# Crystals of three elements: minimum optical phonon frequency and Poisson's ratio

We calculated minimum optical phonon frequency and Poisson's ratio for 12 crystals of three elements. The method was SevenNet-0+D3(BJ). The program was SevenNet 0.13.0. The results are listed below. Unlike the other columns, the mean atomic mass needs no calculation. It is fixed by the formula.

\begin{tabular}{lrrr}
\hline
crystal & min. optical phonon at Γ (cm⁻¹) & Poisson's ratio & mean atomic mass (u) \\
\hline
In3BiO6 (R3) & 104 & 0.3455 & 64.9 \\
TaSbF8 (P2/m) & -122 & 0.2423 & 45.5 \\
BiSbTe3 (P2/m) & 31 & 0.3610 & 142.7 \\
B2PN (Cm) & 191 & 0.2791 & 16.7 \\
ZrHf3Se8 (P-42m) & 20 & 0.4438 & 104.9 \\
TaSbBr8 (P2/m) & -25 & 0.3199 & 94.2 \\
ZnCdCl4 (P2/m) & 54 & 0.2940 & 53.3 \\
ScInO3 (C2/m) & 50 & 0.3816 & 41.6 \\
GeSn2Se6 (C2/m) & 36 & 0.3050 & 87.1 \\
LiInBr4 (Cmmm) & -74 & 0.3050 & 73.6 \\
TiSiO4 (P2) & 34 & 0.0815 & 23.3 \\
BSbO4 (I-4) & 156 & 0.2482 & 32.8 \\
\hline
\end{tabular}

The Poisson's ratio ranges from 0.0815 for TiSiO4 to 0.4438 for ZrHf3Se8. Crystals with a higher Poisson's ratio mostly have a higher mean atomic mass as well. ScInO3 and GeSn2Se6 are one exception to this. The Poisson's ratio of ScInO3 is higher (0.3816 against 0.3050). Its mean atomic mass is lower (41.6 u against 87.1 u). Read a negative phonon frequency in this table as an imaginary one. An imaginary frequency indicates that the crystal is not stable in the listed structure.